**Mean nearest-neighbour distance, Fermi velocity, minimum optical phonon frequency and density of states near the Fermi level of crystals of two elements**

The table lists the mean nearest-neighbour distance, Fermi velocity, minimum optical phonon frequency and density of states near the Fermi level of 10 crystals of two elements. All values were calculated with LDA in VASP 6.6.1.

```
crystal     structure  mean nearest-neighbour distance (Å)  mean Fermi velocity (×10⁵ m/s)  min. optical phonon at Γ (cm⁻¹)  DOS within 0.2 eV of the Fermi level (states/eV per atom)
ZrHf          WC type                               3.0964                             3.0                               73                                                        0.9
Hg2Sn    antifluorite                               2.9499                            11.1                               64                                                        0.3
Hf2Ag          I4/mmm                               2.9380                             4.9                              111                                                        0.4
In2Cd    antifluorite                               2.9127                            13.4                               93                                                        0.4
In2Au    antifluorite                               2.8020                            11.5                              121                                                        0.3
Nb3W            Fm-3m                               2.7833                             6.2                              168                                                        1.0
RuW            P4/mmm                               2.7147                             6.3                              150                                                        0.9
MgW              Cmmm                               2.6791                             5.1                              115                                                        0.5
TiW              Cmmm                               2.6748                             4.3                              160                                                        1.3
WN            WC type                               2.1754                             7.4                              486                                                        0.5
```

The minimum optical phonon frequency ranges from 64 cm⁻¹ for Hg2Sn to 486 cm⁻¹ for WN. Where the minimum optical phonon frequency is higher, the mean nearest-neighbour distance is usually smaller.

Compare Nb3W with MgW. The minimum optical phonon frequency is higher for Nb3W (168 cm⁻¹ against 115 cm⁻¹). The mean nearest-neighbour distance is larger for Nb3W (2.7833 Å against 2.6791 Å). This runs against the tendency. Of the crystals in the table, 5 contain tungsten. For these, the minimum optical phonon frequency averages 216 cm⁻¹. For the rest, it averages 92 cm⁻¹.